The mean nearest-neighbour distance and surface energy of 6 films that contain copper in this table come from r2SCAN+SOC calculations in the unnamed plane-wave code.

\begin{tabular}{lrrrr}
\hline
crystal & crystal structure & film & mean nearest-neighbour distance (Å) & surface energy (J/m²) \\
\hline
Cu2SnTe3(010) & Imm2 & 6.4 Å & 2.560 & 0.3 \\
CuAuSn(100) & I4/mmm & 8.2 Å & 2.636 & 0.9 \\
Cu3Sn(001) & Pmmn & 14.3 Å & 2.592 & 0.9 \\
ZnGaCuIr(100) & I-4m2 & 5.7 Å & 2.551 & 1.6 \\
YCu2Si2(100) & I4/mmm & 7.9 Å & 2.459 & 1.8 \\
TaAlCu2(110) & P4/mmm & 10.1 Å & 2.543 & 2.0 \\
\hline
\end{tabular}

- Where the mean nearest-neighbour distance is larger, the surface energy is usually lower.
- The trend fails for CuAuSn(100) against Cu2SnTe3(010). Mean nearest-neighbour distance: 2.636 Å and 2.560 Å. Surface energy: 0.9 J/m² and 0.3 J/m². So CuAuSn(100) has the larger mean nearest-neighbour distance, yet its surface energy is higher.
- Among the 3 crystals that contain tin, the mean surface energy is 0.7 J/m². Among the others it is 1.8 J/m².
- Surface energy ranges from 0.3 J/m² for Cu2SnTe3(010) to 2.0 J/m² for TaAlCu2(110).